## Data brief: transverse speed of sound and shear modulus of crystals that contain silicon

The table lists transverse speed of sound and shear modulus for 8 crystals that contain silicon. All values were calculated with SevenNet-0 in SevenNet 0.13.0.

```json
[
  {"crystal": "SiO2", "structure": "C2/m", "transverse speed of sound (km/s)": 5.8, "shear modulus (GPa)": 130},
  {"crystal": "MoSiO4", "structure": "Cmmm", "transverse speed of sound (km/s)": 3.9, "shear modulus (GPa)": 81},
  {"crystal": "Ga2SiGeO7", "structure": "Cm", "transverse speed of sound (km/s)": 3.4, "shear modulus (GPa)": 53},
  {"crystal": "Hf6SiSnO16", "structure": "C2/m", "transverse speed of sound (km/s)": 3.3, "shear modulus (GPa)": 93},
  {"crystal": "Ti2TaSi2", "structure": "P4/mbm", "transverse speed of sound (km/s)": 3.2, "shear modulus (GPa)": 72},
  {"crystal": "VCo2NiSi2", "structure": "Pmc2_1", "transverse speed of sound (km/s)": 2.8, "shear modulus (GPa)": 52},
  {"crystal": "Co3Ni5Si3Ge5", "structure": "Pm", "transverse speed of sound (km/s)": 2.2, "shear modulus (GPa)": 37},
  {"crystal": "CdSiSbN", "structure": "P3m1", "transverse speed of sound (km/s)": 1.5, "shear modulus (GPa)": 12}
]
```

The transverse speed of sound spans from 1.5 km/s for CdSiSbN to 5.8 km/s for SiO2. The transverse speed of sound and the shear modulus tend to rise together. Crystals with a higher transverse speed of sound mostly have a higher shear modulus. The trend fails for MoSiO4 and Hf6SiSnO16. By transverse speed of sound, MoSiO4 is ahead: 3.9 km/s against 3.3 km/s. By shear modulus, the result is lower for MoSiO4: 81 GPa against 93 GPa. A mean transverse speed of sound of 4.1 km/s holds for the 4 crystals that contain oxygen. The remaining ones average 2.4 km/s.